### Results for crystals of space group Pa-3: elastic constant C11, Poisson's ratio and longitudinal speed of sound

The table below lists the elastic constant C11, Poisson's ratio and longitudinal speed of sound of 13 crystals of space group Pa-3, calculated with PET-OMat-S in UPET 0.3.1.

| crystal | C11 (GPa) | Poisson's ratio | longitudinal speed of sound (km/s) |
|---|---|---|---|
| MoTe2 | 130.19 | 0.34 | 3.80 |
| PtTe2 | 109.51 | 0.40 | 3.33 |
| RuO2 | 449.57 | 0.27 | 7.74 |
| NiAs2 | 214.05 | 0.32 | 5.06 |
| RuTe2 | 237.29 | 0.23 | 4.92 |
| NiP2 | 308.45 | 0.24 | 7.26 |
| RuSe2 | 300.85 | 0.24 | 5.66 |
| PtAs2 | 276.42 | 0.26 | 4.86 |
| GeO2 | 414.20 | 0.25 | 8.06 |
| SnS2 | 89.11 | 0.36 | 4.65 |
| AlSb | 78.30 | 0.28 | 4.15 |
| PtP2 | 377.11 | 0.21 | 6.01 |
| RuS2 | 390.20 | 0.22 | 7.19 |

Crystals with a higher Poisson's ratio mostly had a lower elastic constant C11, though not in every case. The trend did not hold for RuO2 and RuTe2: RuO2 had the higher Poisson's ratio (0.27, against 0.23 for RuTe2), but its elastic constant C11, 449.57 GPa, was higher than that of RuTe2, 237.29 GPa. The Poisson's ratio was highest for PtTe2 (0.40) and lowest for PtP2 (0.21).